# Basal-plane phonon-limited resistivity at 300 K and basal-plane product of resistivity and mean free path of crystals of space group I4mm

For each of 6 crystals of space group I4mm, the table gives basal-plane phonon-limited resistivity at 300 K and basal-plane product of resistivity and mean free path. These are PBEsol results obtained with the unnamed code.

| crystal | basal-plane phonon-limited resistivity at 300 K (μΩ cm) | basal-plane product of resistivity and mean free path (×10⁻¹⁶ Ω m²) |
|---|---|---|
| TaWMo | 3.41 | 8.8 |
| SnP | 5.61 | 9.0 |
| SnAs | 6.98 | 9.5 |
| TaNbMo | 8.22 | 5.6 |
| SnSb | 8.32 | 9.6 |
| TiAlCu | 24.74 | 13.5 |

The highest basal-plane phonon-limited resistivity at 300 K belongs to TiAlCu, at 24.74 μΩ cm. The lowest belongs to TaWMo, at 3.41 μΩ cm. In most cases, the larger the basal-plane product of resistivity and mean free path, the higher the basal-plane phonon-limited resistivity at 300 K.

One exception: SnP, with basal-plane product of resistivity and mean free path 9.0 ×10⁻¹⁶ Ω m², has a basal-plane phonon-limited resistivity at 300 K of 5.61 μΩ cm, while TaNbMo, with basal-plane product of resistivity and mean free path 5.6 ×10⁻¹⁶ Ω m², has 8.22 μΩ cm. So SnP has the larger basal-plane product of resistivity and mean free path but its basal-plane phonon-limited resistivity at 300 K is lower. Down one group, with the other element fixed, the basal-plane phonon-limited resistivity at 300 K increases step by step: SnP 5.61 μΩ cm, SnAs 6.98 μΩ cm, SnSb 8.32 μΩ cm.